## Longitudinal speed of sound, volume per atom and density for a set of crystals that contain tin

The table below lists longitudinal speed of sound, volume per atom and density for 8 crystals that contain tin. All values were calculated at the WC level with SIESTA.

```json
[
  {"crystal": "SiSn (zinc blende)", "longitudinal speed of sound (km/s)": 4.935, "volume per atom (Å³)": 27.4, "density (g/cm³)": 4.456},
  {"crystal": "ZnSnSb2 (I-42d)", "longitudinal speed of sound (km/s)": 3.753, "volume per atom (Å³)": 31.9, "density (g/cm³)": 5.564},
  {"crystal": "CdSnSb2 (I-42d)", "longitudinal speed of sound (km/s)": 3.416, "volume per atom (Å³)": 34.9, "density (g/cm³)": 5.653},
  {"crystal": "BaSrTiSnO6 (F-43m)", "longitudinal speed of sound (km/s)": 7.074, "volume per atom (Å³)": 13.1, "density (g/cm³)": 6.177},
  {"crystal": "AlCuSn (Ima2)", "longitudinal speed of sound (km/s)": 4.513, "volume per atom (Å³)": 17.4, "density (g/cm³)": 6.673},
  {"crystal": "SnO2 (P4_2/mnm)", "longitudinal speed of sound (km/s)": 6.538, "volume per atom (Å³)": 12.4, "density (g/cm³)": 6.704},
  {"crystal": "SnPb3Te4 (Pm-3m)", "longitudinal speed of sound (km/s)": 3.326, "volume per atom (Å³)": 33.3, "density (g/cm³)": 7.793},
  {"crystal": "LaSnPb2 (P4/mmm)", "longitudinal speed of sound (km/s)": 3.043, "volume per atom (Å³)": 28.7, "density (g/cm³)": 9.704}
]
```

The longitudinal speed of sound ranges from 3.043 km/s for LaSnPb2 to 7.074 km/s for BaSrTiSnO6. Crystals with a higher longitudinal speed of sound tend to have a smaller volume per atom, though not in every case. A counterexample is CdSnSb2 against LaSnPb2: its longitudinal speed of sound is higher (3.416 km/s against 3.043 km/s), but its volume per atom of 34.9 Å³ is larger than the 28.7 Å³ of LaSnPb2.